Logged here are 10 point defects in crystals that contain magnesium with their maximum gap near the Fermi level and change in volume per atom, computed at the PBEsol level using Quantum ESPRESSO.

| crystal | crystal structure | defect | max. gap near the Fermi level (eV) | change in volume (%) |
|---|---|---|---|---|
| MgZn3O4 | Amm2 | La-doped, cell of 32 atoms | 1.20 | 4.3 |
| MgO | rock salt | 3.7% F | 4.29 | 2.1 |
| MgZnAl4O8 | F-43m | Cl-doped, cell of 28 atoms | 3.92 | 6.0 |
| Mg2V2O7 | P-1 | 3.57% As | 1.30 | 1.2 |
| Mg2TiGeO6 | R3 | Au-doped, cell of 40 atoms | 1.11 | 2.5 |
| MgZnCdO3 | P3m1 | N-doped, cell of 24 atoms | 0.55 | 0.0 |
| MgZnCd2Se4 | Amm2 | Na-doped, cell of 32 atoms | 0.90 | 1.0 |
| MgZn7O8 | P3m1 | Al-doped, cell of 48 atoms | 0.56 | 0.0 |
| MgCr2O4 | I4_1/amd | Ag-doped, cell of 28 atoms | 1.29 | 2.3 |
| Na2MgZnAs2 | P-4m2 | Ag-doped, −2% biaxial strain in the (001) plane, cell of 24 atoms | 0.38 | 0.9 |

There is a general tendency in the table for a larger change in volume per atom to go with a larger maximum gap near the Fermi level, although it does not hold for every pair. Compare La-doped MgZn3O4 and MgO with 3.7% F. Although La-doped MgZn3O4 has the larger change in volume per atom (4.3 %, with 2.1 % for MgO with 3.7% F), its maximum gap near the Fermi level is smaller, at 1.20 eV against 4.29 eV. Likewise for Au-doped Mg2TiGeO6 and Mg2V2O7 with 3.57% As, where Au-doped Mg2TiGeO6 has the larger change in volume per atom of the two at 2.5 % (against 1.2 % for Mg2V2O7 with 3.57% As) but a maximum gap near the Fermi level of 1.11 eV, which is smaller than the 1.30 eV found for Mg2V2O7 with 3.57% As.